## A table of mean nearest-neighbour distance and maximum zone-centre phonon frequency without LO shift for crystals of four elements

For 9 crystals of four elements, the mean nearest-neighbour distance and maximum zone-centre phonon frequency without LO shift were calculated with SevenNet-l3i5 using SevenNet, and the results are given below.

| crystal | mean nearest-neighbour distance (Å) | max. phonon at Γ, no LO shift (cm⁻¹) |
|---|---|---|
| KScSiO4 (P6_3) | 1.8679 | 995.2 |
| TiSi3SnC3 (P3m1) | 2.0123 | 811.5 |
| AlGaIn2N4 (P-4m2) | 2.0153 | 662.9 |
| CaZrCuO4 (I4mm) | 2.0577 | 638.2 |
| Li4YNbO6 (C2) | 2.0754 | 703.0 |
| Ba3TiSn2O9 (P-3m1) | 2.2164 | 704.8 |
| BaSr2Zr3O9 (P-3m1) | 2.2664 | 807.9 |
| AlGa4InP6 (P3m1) | 2.4034 | 391.1 |
| BaAl4PbTe8 (P422) | 2.7851 | 350.3 |

The maximum zone-centre phonon frequency without LO shift ranges from 350.3 cm⁻¹ for BaAl4PbTe8 to 995.2 cm⁻¹ for KScSiO4. The maximum zone-centre phonon frequency without LO shift and the mean nearest-neighbour distance tend to move in opposite directions: a higher maximum zone-centre phonon frequency without LO shift usually goes with a smaller mean nearest-neighbour distance. The tendency does not hold for BaSr2Zr3O9 and AlGaIn2N4. Although the maximum zone-centre phonon frequency without LO shift of BaSr2Zr3O9 is higher (807.9 cm⁻¹ against 662.9 cm⁻¹), its mean nearest-neighbour distance is larger (2.2664 Å against 2.0153 Å). The 3 crystals that contain aluminium have a mean maximum zone-centre phonon frequency without LO shift of 468.1 cm⁻¹, while the others have one of 776.8 cm⁻¹.